Distance to the site's neighbours, change in volume per atom and maximum gap near the Fermi level for a set of point defects in crystals that contain strontium

This table holds calculated values of the distance to the site's neighbours, change in volume per atom and maximum gap near the Fermi level for 13 point defects in crystals that contain strontium. All calculations used r2SCAN+D3(BJ)-ATM and were run in the unnamed plane-wave code.

```
crystal    crystal structure                      defect  mean distance to neighbours (Å)  change in volume (%)  max. gap near the Fermi level (eV)
SrSiO3      cubic perovskite  Ag-doped, cell of 40 atoms                            2.588                  -0.5                                3.86
Sr3V2O8                 R-3m  Na-doped, cell of 26 atoms                            2.718                  -0.7                                3.71
Sr2TaAlO6              Fm-3m                     8.33% S                            2.373                   8.7                                3.12
SrMoO4                I4_1/a  Ti-doped, cell of 24 atoms                            1.834                   0.5                                3.01
Sr3BPO3             P6_3/mmc                     12.5% S                            3.305                  -0.1                                2.40
Sr3Ti2O7              I4/mmm  Zr-doped, cell of 48 atoms                            2.045                   2.0                                2.37
SrTiO3      cubic perovskite  Ge-doped, cell of 40 atoms                            1.907                  -1.0                                2.33
Sr2ZnMoO6               I4/m   V-doped, cell of 40 atoms                            1.878                  -1.5                                2.10
Sr3Al2O6              I4/mmm   S-doped, cell of 44 atoms                            2.209                   3.7                                2.02
SrCu2SiS4              I-42m  Sb-doped, cell of 32 atoms                            2.477                   3.4                                1.16
Sr2ZnBiP              P2_1/m  Sb-doped, cell of 30 atoms                            2.653                  -0.5                                0.61
SrB2C2                I4/mcm  Ge-doped, cell of 40 atoms                            1.817                   3.2                                0.54
Sr3SiO                  Imma  Sb-doped, cell of 40 atoms                            3.626                   0.4                                0.35
```

In this table, the maximum gap near the Fermi level and the change in volume per atom show no clear relation. Splitting the table helps here: 10 crystals contain oxygen, with a mean maximum gap near the Fermi level of 2.53 eV, while the other crystals average 0.77 eV. Of all entries, Ag-doped SrSiO3 has the largest maximum gap near the Fermi level (3.86 eV), while Sb-doped Sr3SiO has the smallest (0.35 eV).